Longitudinal speed of sound, volume per atom and bulk modulus for a set of crystals that contain aluminium

The table below lists the calculated longitudinal speed of sound, volume per atom and bulk modulus of 13 crystals that contain aluminium, obtained with PET-OMAD-S in UPET 0.3.1. The mean atomic mass is not a calculated result: it follows directly from the formula.

```
crystal,mean atomic mass (u),longitudinal speed of sound (km/s),volume per atom (Å³),bulk modulus (GPa)
AlGaRu2 (P4/mmm),75,5.966,13.2,206.8
TiAl2Ru3 (P4/mmm),68,6.379,13.5,204.4
ScAlN2 (P-4m2),25,8.577,12.3,166.8
InAlN2 (Pmn2_1),42,6.997,12.7,160.4
AlGa2In3N6 (Cm),50,6.395,13.2,155.2
Al2In4PN5 (Cm),51,5.953,15.0,128.4
AlGaCu10Hg4 (Cmmm),96,3.700,13.9,120.2
ScAl2B5P8 (Cm),25,7.915,14.6,100.0
AlGaBP3 (P3m1),33,7.254,17.2,97.2
AlGa4P5 (I-4),46,6.042,20.2,79.2
Al3Ga2AsP4 (R3m),42,6.329,20.8,77.6
AlIn3As3P (Pm),78,4.408,26.1,59.6
AlGaIn2Sb4 (I-4),102,3.756,31.5,45.5
```

- Mean atomic mass and longitudinal speed of sound tend to move in opposite directions here, a higher mean atomic mass mostly coming with a lower longitudinal speed of sound.
- Against the tendency, TiAl2Ru3 combines a higher mean atomic mass than AlGa4P5 (68 u against 46 u) with a longitudinal speed of sound that is higher (6.379 km/s against 6.042 km/s).
- Turning to AlGa2In3N6 and Al3Ga2AsP4, we meet another exception. The mean atomic mass is higher for AlGa2In3N6 (50 u) than for Al3Ga2AsP4 (42 u), yet the longitudinal speed of sound of AlGa2In3N6 is higher, at 6.395 km/s compared with 6.329 km/s for Al3Ga2AsP4.
- Reading down the column, ScAlN2 has the highest longitudinal speed of sound, 8.577 km/s, and AlGaCu10Hg4 the lowest, 3.700 km/s.